This table holds lattice parameter c and electron–phonon coupling constant for 14 crystals of space group P-31m. The values come from PBEsol calculations run in the unnamed code. The mean atomic mass is fixed by the chemical formula rather than computed.

| crystal | c (Å) | mean atomic mass (u) | electron–phonon coupling λ |
|---|---|---|---|
| W2C | 4.7368 | 127 | 0.912 |
| Ti6O | 4.6902 | 43 | 0.359 |
| Nb2C | 4.9230 | 66 | 0.291 |
| Ta2C | 4.8922 | 125 | 0.308 |
| Mo2C | 4.7295 | 68 | 0.851 |
| Y6O | 5.5944 | 78 | 0.598 |
| V6CN2 | 4.4909 | 38 | 0.392 |
| Sc6O | 5.1317 | 41 | 0.442 |
| Nb2N | 4.9506 | 67 | 0.375 |
| Ti2N | 4.7237 | 37 | 0.513 |
| Ta2N | 4.9173 | 125 | 0.374 |
| Mo2N | 4.7740 | 69 | 0.930 |
| Ta6CN2 | 4.9101 | 125 | 0.339 |
| Nb6CN2 | 4.9443 | 66 | 0.316 |

- The electron–phonon coupling constant ranges from 0.291 for Nb2C up to 0.930 for Mo2N.
- Knowing the electron–phonon coupling constant of a crystal in this table tells little about its lattice parameter c.
- A mean electron–phonon coupling constant of 0.327 holds for the 3 crystals that contain niobium, compared with 0.547 for the others.
- The electron–phonon coupling constant shows no steady trend along V6CN2 0.392, Nb6CN2 0.316, Ta6CN2 0.339, although only one element is replaced, down its group.